## Crystals that contain carbon, calculated density and mean nearest-neighbour distance

The density and mean nearest-neighbour distance of 14 crystals that contain carbon in this table come from AM05 calculations in SIESTA 5.4.2. The atomic mass column is taken from the chemical formula alone.

| crystal | structure | density (g/cm³) | mean atomic mass (u) | mean nearest-neighbour distance (Å) |
|---|---|---|---|---|
| Si4Sn3C | Pm | 4.3 | 60 | 2.233 |
| Zr4CN3 | Pm-3m | 7.2 | 52 | 2.293 |
| NbMoSiC | Pmm2 | 7.4 | 57 | 2.302 |
| Na6TeC | R-3m | 2.1 | 35 | 2.760 |
| Na6CS | R-3m | 1.9 | 23 | 2.740 |
| CaCN2 | R-3m | 2.3 | 20 | 1.554 |
| HfC | rock salt | 13.0 | 95 | 2.302 |
| VSiC2 | P3m1 | 3.9 | 26 | 1.902 |
| Zr2CN | P4/mmm | 7.0 | 52 | 2.305 |
| CO2 | P6_222 | 3.0 | 15 | 1.396 |
| Zr4CN3 | P2/m | 7.2 | 52 | 2.290 |
| Sc6In2CN | Fm-3m | 4.9 | 53 | 2.418 |
| Ta2NbV2CrC4 | Pm | 9.8 | 66 | 2.056 |
| ZrHfCN | P-6m2 | 10.1 | 74 | 2.272 |

- Of all crystals here, Na6TeC has the largest mean nearest-neighbour distance and CO2 the smallest.
- No clear trend links the mean nearest-neighbour distance to the mean atomic mass in these crystals.
- The mean nearest-neighbour distance barely separates HfC from Zr2CN (2.302 Å, 2.305 Å). The mean atomic mass does: 95 u for HfC, 52 u for Zr2CN.